**Maximum gap near the Fermi level and maximum atomic spin moment in a set of point defects in crystals that contain oxygen**

Here we look at 7 point defects in crystals that contain oxygen. Their maximum gap near the Fermi level and maximum atomic spin moment were calculated with PW91, using SIESTA 5.4.2, and are given in the table. The structures we used were relaxed beforehand with a different method, LDA.

| crystal | crystal structure | defect | max. gap near the Fermi level (eV) | max. spin moment of an atom (μB) |
|---|---|---|---|---|
| MgZn2O3 | P3m1 | 12.5% Ni | 0.734 | 1.55 |
| SiO2 | P4_12_12 | Si vacancy, cell of 23 atoms | 3.859 | 0.86 |
| Ba2CaMoO6 | I4/m | 16.7% F | 2.195 | 0.70 |
| Mg4CdCuO6 | P2/m | 4.17% N | 1.643 | 0.65 |
| Mg2AlGa3O8 | Imm2 | Mg vacancy, cell of 27 atoms | 2.677 | 0.37 |
| HfTiO4 | P-42_1m | Nb-doped, cell of 24 atoms | 2.518 | 0.25 |
| Ta2O5 | Cmmm | 25% Zr | 2.091 | 0.20 |

For these crystals, the maximum gap near the Fermi level does not follow the maximum atomic spin moment in any obvious way. Looking at the maximum atomic spin moment, the two ends are MgZn2O3 with 12.5% Ni (1.55 μB) and Ta2O5 with 25% Zr (0.20 μB).